The values of volumes per atom shown here for 9 crystals of space group P-4m2 come from PET-MAD-S 1.6 calculations carried out in UPET 0.3.1. Unlike the other columns, the mean atomic mass comes straight from the formula rather than from the calculations.

| crystal | volume per atom (Å³) | mean atomic mass (u) |
|---|---|---|
| Au2PdSn2Sb | 23.16 | 143.3 |
| HgPbS2 | 30.58 | 118.0 |
| Zr2PdSb3 | 22.64 | 109.0 |
| HfTaC2 | 14.85 | 95.9 |
| NbV5Sn2 | 15.60 | 73.1 |
| Si3Ge4Sn | 23.08 | 61.7 |
| Ga3InN4 | 12.34 | 47.5 |
| KNbCuN2 | 17.11 | 44.7 |
| SiSnC2 | 13.01 | 42.7 |

HgPbS2 has the largest volume per atom in the table, at 30.58 Å³, while Ga3InN4 has the smallest volume per atom, at 12.34 Å³. Broadly speaking, crystals whose volume per atom is larger mostly have a higher mean atomic mass too. Comparing Si3Ge4Sn and HfTaC2 shows an exception. The volume per atom is larger for Si3Ge4Sn (23.08 Å³) than for HfTaC2 (14.85 Å³). The mean atomic mass, however, is lower for Si3Ge4Sn (61.7 u) than for HfTaC2 (95.9 u). The volume per atom of Zr2PdSb3 and of Si3Ge4Sn is nearly identical, at 22.64 Å³ and 23.08 Å³, yet the mean atomic mass is 109.0 u for Zr2PdSb3 and 61.7 u for Si3Ge4Sn.